This table holds the elastic constant C11 and mean nearest-neighbour distance that I calculated for 12 crystals that contain oxygen. The calculations were done with SevenNet-0 in SevenNet.

| crystal | C11 (GPa) | mean nearest-neighbour distance (Å) |
|---|---|---|
| Ba4CdO5 (I4/mmm) | 96 | 2.491 |
| SrCaV2O6 (P4/mmm) | 179 | 2.084 |
| Lu2Hf2O7 (Fd-3m) | 333 | 2.117 |
| ZrTi2Pb3O9 (P4mm) | 180 | 2.046 |
| SrPbO3 (cubic perovskite) | 220 | 2.322 |
| BSbO4 (P3_121) | 59 | 1.554 |
| BaSrZrNbO6 (P4mm) | 283 | 2.238 |
| Mg3ZnO4 (Pm-3m) | 235 | 2.139 |
| LaPbO (P4/nmm) | 87 | 2.660 |
| LiTaO2 (P6_3/mmc) | 273 | 2.143 |
| NiP2O6 (P-31m) | 382 | 1.767 |
| TaNbPb2O6 (P4/mmm) | 306 | 2.194 |

The largest value of elastic constant C11 in this set, 382 GPa, is that of NiP2O6. The smallest, 59 GPa, is that of BSbO4. No clear connection between the elastic constant C11 and the mean nearest-neighbour distance shows up in these results. Some of these crystals exist only on paper, and calculations like these do not show whether they can all be made.